Computed elastic constant C44, net spin moment per atom and Poisson's ratio across crystals that contain oxygen

For 9 crystals that contain oxygen, we calculated elastic constant C44, net spin moment per atom and Poisson's ratio with PBEsol, using the unnamed plane-wave code. The results are given in the following table.

```
crystal,C44 (GPa),net moment per atom (μB),Poisson's ratio
PaBaO3 (cubic perovskite),5.65,0.20,0.4181
TiNi4PbO8 (F-43m),40.26,0.55,0.3961
In2CuO4 (spinel),52.80,0.14,0.3773
CaIr2O6 (P-31m),41.82,0.22,0.3231
Gd2O3 (R-3c),56.20,2.80,0.3189
MoSnO4 (I4_1md),95.61,0.31,0.3172
Ni3SO6 (R3),57.31,0.60,0.3108
Ba2AlOsO6 (Fm-3m),121.89,0.26,0.2619
BaSrMn2O6 (Fm-3m),126.03,0.60,0.2374
```

The Poisson's ratio ranges from 0.2374 for BaSrMn2O6 to 0.4181 for PaBaO3. The Poisson's ratio and the elastic constant C44 tend to move in opposite directions: a higher Poisson's ratio usually comes with a lower elastic constant C44. An exception is found in In2CuO4 and CaIr2O6. The Poisson's ratio is 0.3773 for In2CuO4 and 0.3231 for CaIr2O6, so In2CuO4 has the higher Poisson's ratio, while its elastic constant C44, 52.80 GPa, is higher than that of CaIr2O6, 41.82 GPa. CaIr2O6 and MoSnO4 have nearly the same Poisson's ratio (0.3231 and 0.3172), but their elastic constant C44 differs clearly: 41.82 GPa against 95.61 GPa.